Distance to the site's neighbours and change in volume per atom for point defects in crystals that contain gallium

Calculated values of distance to the site's neighbours and change in volume per atom follow for 15 point defects in crystals that contain gallium. Method: PBEsol. Program: VASP.

```
crystal	crystal structure	defect	mean distance to neighbours (Å)	change in volume (%)
Ga2O3	R-3c	12.5% Cd	2.2240	4.414
Ga5Sb3As2	R3m	Sn-doped, cell of 30 atoms	2.5823	-0.221
GaIn2N3	P3m1	Zn-doped, cell of 36 atoms	2.1031	-0.042
Al2GaInSb4	Cm	6.25% Te	2.8207	1.062
Ga3InAs4	P3m1	Se-doped, cell of 48 atoms	2.5764	0.567
Ga2InSbAs2	P3m1	25% Cd	2.7377	1.969
GaInN2	P3m1	S-doped, cell of 36 atoms	2.4276	3.576
GaN	wurtzite	Zr-doped, cell of 36 atoms	2.0577	3.000
GaIn2Sb3	P3m1	Hg-doped, cell of 24 atoms	2.7597	-0.624
AlGaInSb3	Imm2	6.67% Ge	2.5335	-1.652
GaSb	zinc blende	Pb-doped, cell of 32 atoms	2.8921	2.797
Al2GaInN4	P-42m	Si-doped, cell of 32 atoms	1.7919	0.131
Al4GaN5	R3m	5% O	1.9872	0.336
Al3Ga3P2N4	Cm	25% C	1.9619	-4.979
Ga2InN3	P3m1	25% Mg	2.0724	2.038
```

The change in volume per atom and the distance to the site's neighbours show no obvious connection here. Mean distance to the site's neighbours: 2.7210 Å for the 6 crystals that contain antimony, 2.1336 Å for the rest. At the top of the range in distance to the site's neighbours stands Pb-doped GaSb, with 2.8921 Å. At the bottom stands Si-doped Al2GaInN4, with 1.7919 Å.